### Density, minimum direct gap and volume per atom of crystals of space group Cc: calculated values

Calculated values of the density, minimum direct gap and volume per atom are reported here for 10 crystals of space group Cc. All calculations were carried out in VASP 6.6.1 at the HSE06 level.

```
crystal	density (g/cm³)	minimum direct gap (eV)	volume per atom (Å³)
CdAg2SnTe3S	5.67	0.62	31.5
Ag2HgSnTe3S	6.25	0.34	31.5
MgAg2SnTe3S	5.18	0.86	31.0
In2S3	4.05	2.73	26.7
Ga2Se3	4.93	2.12	25.3
SbNO	4.02	3.09	20.9
HfGeN2O	5.78	4.84	17.0
AsNO	3.82	4.84	15.2
SiGeN2O	3.75	5.59	12.8
PNO	2.64	7.21	12.8
```

Where the volume per atom is larger, the minimum direct gap is mostly smaller. This tendency is not followed by In2S3 and Ga2Se3. Although In2S3 has the larger volume per atom (26.7 Å³, compared with 25.3 Å³ for Ga2Se3), its minimum direct gap of 2.73 eV is larger than the 2.12 eV of Ga2Se3. The largest minimum direct gap in the table is found for PNO (7.21 eV), the smallest for Ag2HgSnTe3S (0.34 eV). For the 5 entries that contain oxygen, the mean minimum direct gap comes to 5.11 eV. The other entries give a mean of 1.33 eV.